## Crystals that contain tin and their calculated band gaps

In a series of unnamed-code calculations with HSE06, the band gaps were determined for 8 crystals that contain tin, and the table summarizes the outcome. The crystal structures were taken from an earlier relaxation with PBEsol. Unlike the other columns, the mean atomic mass was not calculated but derived from the formula of each crystal. The calculations leave open whether each crystal can be made in practice, and some of them exist only on paper.

\begin{tabular}{lrrr}
\hline
crystal & structure & band gap (eV) & mean atomic mass (u) \\
\hline
Au5Sn & R32 & 0.0 & 184 \\
Au2Sn & I4/mmm & 0.0 & 171 \\
ZrSnPb2O6 & Pmm2 & 3.8 & 72 \\
Mn3Sn & P6\_3/mmc & 0.0 & 71 \\
Ti3Sn & Pm-3n & 0.0 & 66 \\
Ba2ZrSnO6 & P4/mmm & 5.1 & 58 \\
Sr2ZrSnO6 & Pmm2 & 5.4 & 48 \\
Ca2ZrSnO6 & Pmm2 & 4.9 & 39 \\
\hline
\end{tabular}

- Crystals with a higher mean atomic mass tend to have a smaller band gap, although the trend is not strict.
- Not all crystals follow the trend, as ZrSnPb2O6 and Ti3Sn show. The mean atomic mass is higher for ZrSnPb2O6 (72 u versus 66 u), but the band gap of ZrSnPb2O6, 3.8 eV, is larger than that of Ti3Sn, 0.0 eV.
- The mean band gap amounts to 4.8 eV among the 4 crystals that contain oxygen and to 0.0 eV among the remaining ones.
- ZrSnPb2O6 and Mn3Sn have nearly the same mean atomic mass, 72 u and 71 u, but clearly different values of band gap, namely 3.8 eV and 0.0 eV.